Calculated substitution energy, distance to the site's neighbours and change in volume per atom for point defects in crystals that contain nitrogen

We now look at 11 point defects in crystals that contain nitrogen. Their substitution energy, distance to the site's neighbours and change in volume per atom, as given below, come from PET-OMat-S calculations carried out in UPET.

```
crystal    crystal structure                                                                 defect  substitution energy (eV)  mean distance to neighbours (Å)  change in volume (%)
TiVCN                    R3m                                             Nb-doped, cell of 28 atoms                      1.31                             2.17                   1.3
ScAlN2                    Cm  Fe-doped, +1.5% biaxial strain in the (10-10) plane, cell of 36 atoms                      3.37                             2.03                   0.4
YN                 rock salt                                             As-doped, cell of 54 atoms                      3.07                             2.64                   2.4
Al3Ga5N8                P3m1                                             Ge-doped, cell of 48 atoms                      1.15                             1.90                  −0.1
YSc2InN4               I-4m2                                              C-doped, cell of 32 atoms                      3.45                             2.34                   0.7
Sc7AlN8                 Cmmm                                             Mg-doped, cell of 32 atoms                      3.00                             2.31                  −0.3
Si3Ge3N8                  Cc                                             Al-doped, cell of 28 atoms                     −1.76                             1.87                   0.1
ScN                rock salt                                             Sn-doped, cell of 32 atoms                      4.89                             2.27                   0.4
ZnGeN2                Pna2_1                                              V-doped, cell of 32 atoms                     −0.88                             1.87                   0.3
Al3Ga3PN5               P3m1                                             Ge-doped, cell of 36 atoms                      2.29                             1.93                   1.1
AlBN2                   P3m1     Mg-doped, −2% biaxial strain in the (0001) plane, cell of 32 atoms                      3.29                             1.91                   1.0
```

Crystals with a higher substitution energy mostly have a larger distance to the site's neighbours as well, although this is a tendency rather than a strict rule. Not every pair follows this. Although Fe-doped ScAlN2 has a higher substitution energy than Mg-doped Sc7AlN8 (3.37 eV against 3.00 eV), its distance to the site's neighbours is smaller (2.03 Å against 2.31 Å). The defects are neutral, and their energies refer to atoms exchanged with the pure elements.